Using VASP 6.6.1 and PBEsol, we obtained the band gap and mean nearest-neighbour distance of 12 sheets that contain silicon, listed in the table that follows.

```
crystal       band gap (eV)  mean nearest-neighbour distance (Å)
Si6As5P               1.391                                2.339
ZrSiTe                0.000                                2.763
SiPbCS                0.575                                2.029
In2Si2TeS5            1.651                                2.278
Sc4SiCl4O             0.000                                2.467
SiPbAs2               0.197                                2.452
Si5P                  0.000                                2.372
SiSnCS                0.767                                2.007
SiGeSe2S2             0.000                                2.379
Zn3Si2PbCl18          1.463                                2.315
SiGeCS                0.547                                1.964
GeSiO3                4.336                                1.820
```

Looking at the mean nearest-neighbour distance, the largest value belongs to ZrSiTe (2.763 Å) and the smallest to GeSiO3 (1.820 Å). Broadly, where the mean nearest-neighbour distance is larger, the band gap is smaller. The trend does not hold for Zn3Si2PbCl18 and SiGeCS. Although the mean nearest-neighbour distance of Zn3Si2PbCl18 is larger (2.315 Å versus 1.964 Å), its band gap (1.463 eV) is larger than that of SiGeCS (0.547 eV). Another case runs against the tendency as well. Although the mean nearest-neighbour distance of Si6As5P (2.339 Å) is larger than that of SiPbCS (2.029 Å), the band gap of Si6As5P is larger than that of SiPbCS, with 1.391 eV against 0.575 eV.